# Computed mean nearest-neighbour distance and surface energy for films that contain nickel

You'll find 11 films that contain nickel listed below together with their mean nearest-neighbour distance and surface energy, each calculated with PBEsol using Quantum ESPRESSO.

```
crystal,crystal structure,film,mean nearest-neighbour distance (Å),surface energy (J/m²)
NiPtRu2(010),Cm,4.0 Å,2.470,2.89
LaNi2Ge2(100),I4/mmm,6.2 Å,2.455,1.50
AlCoNiRu(110),F-43m,8.1 Å,2.452,2.30
Al5Ni2IrRu2(110),P4mm,8.4 Å,2.486,2.20
NiRuGe2(100),Pmn2_1,4.7 Å,2.368,1.87
LaNiPtSi2(100),I4mm,6.3 Å,2.471,1.52
ZnNiSb(110),half-Heusler,6.2 Å,2.490,1.12
NiO(101),P4_2/mmc,9.7 Å,1.831,1.22
MnNi(110),CsCl type,10.1 Å,2.440,2.04
HfNiGe2(100),Pmn2_1,3.9 Å,2.464,1.35
NiCu(110),P4/mmm,5.3 Å,2.432,2.28
```

ZnNiSb(110) has the largest mean nearest-neighbour distance in the table, at 2.490 Å, and NiO(101) the smallest, at 1.831 Å. The mean nearest-neighbour distance does not follow the surface energy in any clear way in this set.